Table of band gap and effective hole mass for crystals with the rock-salt structure

Using GPAW 26.7.0 with GLLB-SC, I obtained the band gap and effective hole mass of 15 crystals with the rock-salt structure, listed in the table below. The crystal structures had been relaxed with PBEsol before these calculations. Unlike the other columns, the mean atomic mass was not calculated but obtained from the formula.

```
crystal,band gap (eV),mean atomic mass (u),hole mass (mₑ)
CsF,10.552,76,2.653
KCl,9.966,37,2.000
KH,7.636,20,1.509
RbI,7.347,106,1.301
MgO,8.275,20,1.065
LiF,15.003,13,1.053
AgCl,2.356,72,0.694
BaS,4.426,85,0.660
SrS,4.865,60,0.643
CaS,4.565,36,0.598
MgS,5.395,28,0.577
SrSe,4.290,83,0.520
CaSe,3.969,60,0.476
TlCl,4.062,120,0.473
SrTe,3.329,108,0.415
```

Of the crystals in the table, LiF has the largest band gap (15.003 eV) and AgCl the smallest (2.356 eV). There is a general tendency for the band gap to be larger when the effective hole mass is larger. For AgCl and MgS, the trend is reversed: AgCl has the larger effective hole mass of the two (0.694 mₑ and 0.577 mₑ), but the band gap of AgCl (2.356 eV) is smaller than that of MgS (5.395 eV). The band gap decreases monotonically along SrS 4.865 eV, SrSe 4.290 eV, SrTe 3.329 eV, where only one element changes down a group. MgO and LiF have nearly the same effective hole mass (1.065 mₑ and 1.053 mₑ), but clearly different band gaps (8.275 eV and 15.003 eV).